## Calculated Fermi velocity and net spin moment per atom for crystals that contain aluminium

Values of Fermi velocity and net spin moment per atom for 10 crystals that contain aluminium follow. They were calculated with r2SCAN in VASP 6.6.1. Geometries come from a prior relaxation with PBEsol.

| crystal | mean Fermi velocity (×10⁵ m/s) | net moment per atom (μB) |
|---|---|---|
| AlRhRu (Pmmm) | 3.1 | 0.004 |
| Al2CoRh (P4/mmm) | 4.9 | 0.087 |
| Al2CoIr (P4/mmm) | 6.3 | 0.100 |
| Al2CoAg (P4/mmm) | 8.9 | 0.149 |
| Al2Co (P-3m1) | 5.5 | 0.271 |
| AlRu3 (Fm-3m) | 2.6 | 0.617 |
| AlFePtRh (Pmmm) | 3.3 | 0.985 |
| MnAlCd2 (Heusler) | 7.3 | 0.990 |
| MnAlPt2 (Heusler) | 8.0 | 1.118 |
| MnAlCoNi (P4mm) | 4.6 | 1.236 |

These entries show no clear dependence of the Fermi velocity on the net spin moment per atom. The 3 crystals that contain manganese have a mean net spin moment per atom of 1.115 μB, the others one of 0.316 μB. The largest net spin moment per atom belongs to MnAlCoNi, at 1.236 μB. The smallest net spin moment per atom belongs to AlRhRu, at 0.004 μB.